Volume per atom and density of crystals that contain aluminium

Here we have 6 crystals that contain aluminium, and the table gives their volume per atom and density as we calculate them with PBE+U in VASP.

| crystal | structure | volume per atom (Å³) | density (g/cm³) |
|---|---|---|---|
| BaTiAl2O6 | R32 | 11.077 | 5.02 |
| BaAl2SnO6 | R32 | 11.369 | 5.93 |
| Al2InCuO4 | P-6m2 | 11.173 | 5.51 |
| ScAlIn2O4 | P-3m1 | 13.490 | 5.63 |
| La2AlFeO6 | Fm-3m | 11.616 | 6.53 |
| AlGaCu2O4 | P-3m1 | 10.796 | 5.53 |

Of all these crystals, AlGaCu2O4 shows the smallest volume per atom at 10.796 Å³, while ScAlIn2O4 reaches 13.490 Å³, the largest volume per atom here. Density and volume per atom tend to move together here: a higher density usually comes with a larger volume per atom.

Not every pair follows it. BaAl2SnO6 has a density of 5.93 g/cm³ and ScAlIn2O4 one of 5.63 g/cm³, but the volume per atom of BaAl2SnO6 is 11.369 Å³, which is smaller than the 13.490 Å³ of ScAlIn2O4. We get the density by dividing the mean atomic mass by the volume per atom. If the mass is in u and the volume in Å³, a factor of 1.6605 turns the result into g/cm³.